## Minimum direct gaps of crystals that contain zinc: calculated values

For 19 crystals that contain zinc, the minimum direct gaps were calculated with G0W0@PBE, using VASP 6.6.1. The results are collected in the following table. All structures used here had first been relaxed with PBEsol. The mean atomic mass listed in the table followed from the formula alone, not from the calculations. It should be kept in mind that some of these crystals existed only on paper, and calculations of this kind did not establish whether each could be made.

| crystal | structure | minimum direct gap (eV) | mean atomic mass (u) |
|---|---|---|---|
| Mg3ZnO4 | Pmmm | 5.71 | 25.29 |
| Mg2ZnO3 | Pmmm | 4.60 | 27.00 |
| MgZnO2 | R3m | 3.37 | 30.42 |
| MgZnO2 | P-6m2 | 3.79 | 30.42 |
| MgZnGe2O6 | R3 | 5.19 | 33.09 |
| Ca2ZnN2 | I4/mmm | 1.97 | 34.71 |
| NaZnP | P4/nmm | 1.66 | 39.78 |
| MgZn2CdO4 | Amm2 | 1.74 | 41.43 |
| InGaZnO4 | R3m | 2.83 | 44.85 |
| ZnGaPS | R3m | 2.80 | 49.53 |
| ZnWO4 | P2/c | 4.34 | 52.20 |
| Zn2BrCl3 | P-6m2 | 2.85 | 52.84 |
| ZnCd2S3 | P3m1 | 2.13 | 64.40 |
| MgZnTeSe | P3m1 | 2.70 | 74.06 |
| BaZnAsF | P4/nmm | 0.90 | 74.16 |
| ZnCd2Se3 | P3m1 | 1.37 | 87.85 |
| ZnCdTeSe | Pmm2 | 1.27 | 96.09 |
| ZnTe | P6_222 | 1.17 | 96.49 |
| HgZnTe2 | P-4m2 | 0.68 | 130.29 |

The values of the minimum direct gap spanned the range between HgZnTe2, with 0.68 eV, and Mg3ZnO4, with 5.71 eV. The minimum direct gap and the mean atomic mass largely ran against each other: a larger minimum direct gap usually came with a lower mean atomic mass. An exception was found in ZnWO4 and Ca2ZnN2. Although the minimum direct gap was larger for ZnWO4 (4.34 eV) than for Ca2ZnN2 (1.97 eV), the mean atomic mass of ZnWO4 was higher: 52.20 u against 34.71 u. Crystals that contain oxygen, of which there were 8, had a mean minimum direct gap of 3.95 eV, compared with 1.77 eV for all others.